**Calculated values for point defects in crystals that contain titanium: change in volume per atom and density of states near the Fermi level**

Each of the 15 point defects in crystals that contain titanium in the table has been treated with PBEsol in GPAW, and the change in volume per atom and density of states near the Fermi level given there are the results of these calculations.

```
crystal      crystal structure                      defect  change in volume (%)  DOS within 0.4 eV of the Fermi level (states/eV per atom)
Ti5Si3                P6_3/mcm                      10% Nb                 0.256                                                        0.8
Ti2SiGe                   Cmmm                      25% Nb                 2.287                                                        0.6
TiTa2Co9                  P3m1                    11.1% Ru                 2.039                                                        1.3
ZrTiSi2                 Pmn2_1                      25% Ge                 1.654                                                        0.4
Zr2TiNiSi4                  Pm                      25% Ga                 2.332                                                        0.5
TiCo2              cubic Laves                    12.5% Sc                 1.170                                                        1.4
TiSi2                     Cmcm  Al-doped, cell of 30 atoms                 0.508                                                        0.3
TiTaAl2Ru2                Pmm2                      25% Co                -1.791                                                        0.6
Ti4Ni4Si3Ge                 Pm                      25% Sc                 3.003                                                        0.6
HfTi5N6                   P2/m                       20% W                 1.049                                                        0.4
TiN                  rock salt                       25% S                14.694                                                        0.6
Ti2Rh                   I4/mcm                      25% Ag                 1.595                                                        1.5
ScTiC2                    R-3m                      25% Hf                 0.070                                                        0.3
Ti3Al11W2                 P4mm                    9.09% Sn                 2.719                                                        0.5
TiAl                    P4/mmm   W-doped, cell of 32 atoms                -0.510                                                        0.8
```

Ordering the crystals by change in volume per atom does not bring any clear order into their values of density of states near the Fermi level. Within this set, TiN with 25% S shows the largest change in volume per atom and TiTaAl2Ru2 with 25% Co the smallest.